Computed distance to the site's neighbours, substitution energy and change in volume per atom: copper-doped crystals

In the table, 9 copper-doped crystals are given with their distance to the site's neighbours, substitution energy and change in volume per atom, which were obtained from PBEsol calculations in GPAW 26.7.0.

| crystal | crystal structure | defect | mean distance to neighbours (Å) | substitution energy (eV) | change in volume (%) |
|---|---|---|---|---|---|
| Cd2HgF6 | P-3m1 | Cu-doped, cell of 36 atoms | 2.2957 | 2.8 | -0.161 |
| AlAs | zinc blende | Cu-doped, cell of 32 atoms | 2.3723 | 2.4 | -0.781 |
| Zn2Co3O8 | P6_3mc | Cu-doped, cell of 26 atoms | 1.9139 | 2.1 | -0.480 |
| ZnS | P6_3mc | Cu-doped, cell of 36 atoms | 2.2720 | 1.7 | -0.762 |
| CoSi | P2_13 | Cu-doped, cell of 32 atoms | 2.5464 | 1.6 | 0.847 |
| CdS | rock salt | Cu-doped, cell of 32 atoms | 2.5567 | 1.4 | -0.805 |
| LiGa2Pd | Heusler | Cu-doped, cell of 32 atoms | 2.6126 | 1.3 | -0.387 |
| Y2NiPdBi2 | R3m | Cu-doped, cell of 24 atoms | 2.8401 | 0.8 | 0.836 |
| SrZn2P2 | P-3m1 | Cu-doped, cell of 30 atoms | 2.4113 | 0.7 | -0.831 |

The highest substitution energy in the table is found for Cu-doped Cd2HgF6 (2.8 eV), the lowest for Cu-doped SrZn2P2 (0.7 eV). When the crystals are compared by distance to the site's neighbours, those with the larger values are mostly found to have a lower substitution energy.

This does not hold for every pair. Cu-doped Cd2HgF6 has a larger distance to the site's neighbours than Cu-doped Zn2Co3O8 (2.2957 Å against 1.9139 Å), but a higher substitution energy (2.8 eV against 2.1 eV). For Cu-doped Cd2HgF6 and Cu-doped ZnS, almost equal values of distance to the site's neighbours are found, 2.2957 Å and 2.2720 Å, while the substitution energy differs clearly: 2.8 eV against 1.7 eV.